We calculate band gaps for 13 crystals of space group I-4 with r2SCAN, running GPAW, and list the results below. We take structures that were relaxed beforehand with PBEsol, not with the method of these calculations. Unlike the other columns, the mean atomic mass is read off the formula rather than computed.

| crystal | mean atomic mass (u) | band gap (eV) |
|---|---|---|
| GaInNiTe4 | 107.7 | 0.0 |
| Cd4HgSe5 | 104.5 | 0.7 |
| GaInCu2Te4 | 102.8 | 0.6 |
| AlGaIn2Sb4 | 101.7 | 0.7 |
| Li2GaInTe4 | 88.6 | 2.1 |
| NaLiGa2Te4 | 85.0 | 2.0 |
| Cd4HgS5 | 81.1 | 1.2 |
| ZnAg2SnS4 | 66.0 | 0.8 |
| MgZnSi2As4 | 55.7 | 1.5 |
| ZnCu2GeS4 | 49.2 | 1.0 |
| ZrHfSiGeO8 | 41.5 | 5.0 |
| Li2LuYF8 | 35.8 | 8.1 |
| NaLi3H8N4 | 6.7 | 3.2 |

The band gap spans from 0.0 eV for GaInNiTe4 to 8.1 eV for Li2LuYF8. We see a general tendency for a higher mean atomic mass to go with a smaller band gap. Not every pair follows the pattern. For Li2GaInTe4 and ZnCu2GeS4, the mean atomic masses are 88.6 u and 49.2 u, so Li2GaInTe4 has the higher mean atomic mass, yet the band gaps are 2.1 eV and 1.0 eV, and the band gap of Li2GaInTe4 is the larger one. The comparison of NaLiGa2Te4 with ZnAg2SnS4 yields a further exception. Here NaLiGa2Te4 shows the higher mean atomic mass, 85.0 u against 66.0 u for ZnAg2SnS4, and still its band gap is larger, namely 2.0 eV rather than 0.8 eV. The 4 crystals that contain lithium have a mean band gap of 3.9 eV. The others average 1.3 eV.